Calculations with r2SCAN in VASP 6.6.1 supplied the band gaps on the k-point mesh for the 7 crystals of space group Cmme that contain oxygen listed here. The crystal structures used here had previously been relaxed with PBE+U. A gap below 0.1 eV counts as zero. The mean atomic mass is included for reference. It depends only on the formula and not on any calculation.

```
crystal    mean atomic mass (u)  gap on the k-point mesh (eV)
VPbB3O7                   33.55                           0.8
CaFeB3O7                  20.03                           1.3
MgGa3CoO7                 33.70                           1.1
LuCoSi2O7                 36.55                           0.6
TmCrSi2O7                 35.37                           1.3
CaCrB3O7                  19.71                           2.4
NaDyCrO4                  43.07                           0.0
```

A larger band gap on the k-point mesh usually goes along with a lower mean atomic mass, although the pattern is not strict. The tendency does not hold everywhere. For TmCrSi2O7, the band gap on the k-point mesh is 1.3 eV, above the 0.8 eV of VPbB3O7, but the mean atomic mass of TmCrSi2O7, 35.37 u, is higher than that of VPbB3O7, 33.55 u. The largest band gap on the k-point mesh in the table belongs to CaCrB3O7 (2.4 eV), the smallest to NaDyCrO4 (0.0 eV). Separating out the 3 crystals that contain boron gives an average band gap on the k-point mesh of 1.5 eV for this group and 0.8 eV for all others.